The table lists 10 single layers with their mean nearest-neighbour distance and effective hole mass. I calculated all values with rSCAN in GPAW.

| crystal | mean nearest-neighbour distance (Å) | hole mass (mₑ) |
|---|---|---|
| CaI2 | 3.1505 | 0.61 |
| CdI2 | 3.0125 | 0.75 |
| MgI2 | 2.9373 | 0.64 |
| CdSnTe2 | 2.8265 | 0.77 |
| CdSnSe2 | 2.6241 | 0.65 |
| MoTeSe | 2.5992 | 0.75 |
| HfSeS | 2.5866 | 0.23 |
| Mo3Te3SeS2 | 2.5312 | 8.82 |
| CdSnS2 | 2.4903 | 0.60 |
| CdF2 | 2.2448 | 1.74 |

Sorting by effective hole mass does not bring the mean nearest-neighbour distance into any recognisable order.